6 crystals of space group I4/mcm are listed below with their lattice parameter c, density, minimum direct gap and formation energy. All values were calculated with LDA in SIESTA. Calculated volumes at LDA are usually a little below measured ones, so densities come out a little high.

| crystal | c (Å) | density (g/cm³) | minimum direct gap (eV) | formation energy (eV/atom) |
|---|---|---|---|---|
| ScAlO3 | 7.13 | 4.40 | 2.66 | −3.7085 |
| MgTiO3 | 7.48 | 3.96 | 2.25 | −3.2948 |
| ScInO3 | 7.76 | 5.61 | 1.45 | −2.4153 |
| MgSnO3 | 7.88 | 5.39 | 1.69 | −2.1441 |
| MgZrO3 | 7.96 | 4.49 | 2.00 | −3.2838 |
| SrHfO3 | 8.19 | 7.98 | 4.09 | −3.9705 |

In most cases, the minimum direct gap is smaller where the formation energy is higher. MgSnO3 runs against this: its formation energy is higher than that of ScInO3 (−2.1441 eV/atom against −2.4153 eV/atom), yet its minimum direct gap is larger (1.69 eV against 1.45 eV). The largest minimum direct gap belongs to SrHfO3, at 4.09 eV. The smallest minimum direct gap belongs to ScInO3, at 1.45 eV.